Computed change in volume per atom, density of states near the Fermi level and distance to the site's neighbours of selected point defects in crystals that contain phosphorus

Using the unnamed code at the PBE level, we calculated the change in volume per atom, density of states near the Fermi level and distance to the site's neighbours of 11 point defects in crystals that contain phosphorus. The values are listed below.

| crystal | crystal structure | defect | change in volume (%) | DOS within 0.4 eV of the Fermi level (states/eV per atom) | mean distance to neighbours (Å) |
|---|---|---|---|---|---|
| AlGa2PN2 | P3m1 | 6.25% Ge | 0.79 | 0.1 | 2.01 |
| Li2AuP | P6_3/mmc | 12.5% Mg | 0.36 | 0.1 | 2.57 |
| AlGaPN | Pmm2 | Cd-doped, cell of 32 atoms | 1.38 | 0.1 | 2.40 |
| Al5GaAs2P4 | Cm | Se-doped, cell of 36 atoms | 0.96 | 0.2 | 2.72 |
| GaInSbP | P3m1 | Pb-doped, +2% biaxial strain in the (0001) plane, cell of 36 atoms | 0.44 | 0.2 | 2.94 |
| TaNbAsP | Imm2 | Ge-doped, cell of 36 atoms | 0.05 | 0.3 | 2.63 |
| Sr2Cu6P5 | I4/mmm | 20% As | 3.10 | 0.3 | 2.53 |
| NiMoP2 | P6_3/mmc | W-doped, cell of 32 atoms | 0.08 | 0.3 | 2.55 |
| Nb4PC2S | P-6m2 | N-doped, +2.4% biaxial strain in the (0001) plane, cell of 32 atoms | -0.14 | 0.4 | 2.25 |
| ZrCoP2 | P4/nmm | 12.5% Hf | -0.26 | 0.6 | 2.81 |
| Sc8P3I3 | C2/m | Te-doped, cell of 28 atoms | -0.09 | 0.8 | 2.82 |

- Crystals with a higher density of states near the Fermi level tend to have a smaller change in volume per atom, although the trend is not perfect.
- Compare Sr2Cu6P5 with 20% As with Li2AuP with 12.5% Mg: Sr2Cu6P5 with 20% As has the higher density of states near the Fermi level (0.3 states/eV per atom against 0.1 states/eV per atom) but the larger change in volume per atom (3.10 % against 0.36 %).
- Sr2Cu6P5 with 20% As has the largest change in volume per atom in the table, at 3.10 %, whereas the smallest change in volume per atom belongs to ZrCoP2 with 12.5% Hf, at -0.26 %.